# Crystals of two elements: mean nearest-neighbour distance, maximum atomic spin moment and Fermi velocity

This file covers 9 crystals of two elements. Their mean nearest-neighbour distance, maximum atomic spin moment and Fermi velocity are results of calculations with optB88-vdW in VASP 6.6.1, not measured values.

| crystal | mean nearest-neighbour distance (Å) | max. spin moment of an atom (μB) | mean Fermi velocity (×10⁵ m/s) |
|---|---|---|---|
| NiPt3 (Cu3Au type) | 2.747 | 0.722 | 2.8 |
| FeNi (WC type) | 2.505 | 2.430 | 3.1 |
| MnAs (NiAs type) | 2.512 | 2.759 | 3.5 |
| Ni2H (R-3m) | 1.832 | 0.222 | 2.1 |
| MnAs (zinc blende) | 2.427 | 3.428 | 4.5 |
| TiCu3 (Cu3Au type) | 2.671 | 0.744 | 2.3 |
| TiAg (I4_1/amd) | 2.889 | 1.089 | 2.7 |
| ZnNi3 (Cu3Au type) | 2.527 | 0.428 | 2.5 |
| Co3W (Cu3Au type) | 2.538 | 0.285 | 2.4 |

The maximum atomic spin moment ranges from 0.222 μB for Ni2H to 3.428 μB for MnAs (zinc blende). The maximum atomic spin moment and the Fermi velocity broadly increase together: where the maximum atomic spin moment is larger, the Fermi velocity is usually higher. One case that departs from this is TiCu3, whose maximum atomic spin moment of 0.744 μB exceeds the 0.428 μB of ZnNi3, while its Fermi velocity of 2.3 ×10⁵ m/s is lower than the 2.5 ×10⁵ m/s of ZnNi3.